Each row is one of 7 sheets that contain indium. The columns give the mean nearest-neighbour distance and minimum direct gap. These were calculated in SIESTA 5.4.2 with WC.

```
crystal,mean nearest-neighbour distance (Å),minimum direct gap (eV)
In2SeS,2.592,2.17
GaInSeS,2.516,2.02
InSe,2.664,1.74
InTe,2.816,1.70
In4TeSeS2,2.601,1.43
InSbTeSe2,2.834,1.17
In2Se3,2.721,0.71
```

The largest value of the mean nearest-neighbour distance is 2.834 Å, for InSbTeSe2. The smallest is 2.516 Å, for GaInSeS. Crystals with a larger mean nearest-neighbour distance mostly have a smaller minimum direct gap.

The tendency does not hold for In2SeS and GaInSeS. The mean nearest-neighbour distance of In2SeS is larger (2.592 Å, against 2.516 Å for GaInSeS). Its minimum direct gap is larger (2.17 eV, against 2.02 eV). In2SeS and In4TeSeS2 are close in mean nearest-neighbour distance (2.592 Å and 2.601 Å). They are far apart in minimum direct gap (2.17 eV and 1.43 eV).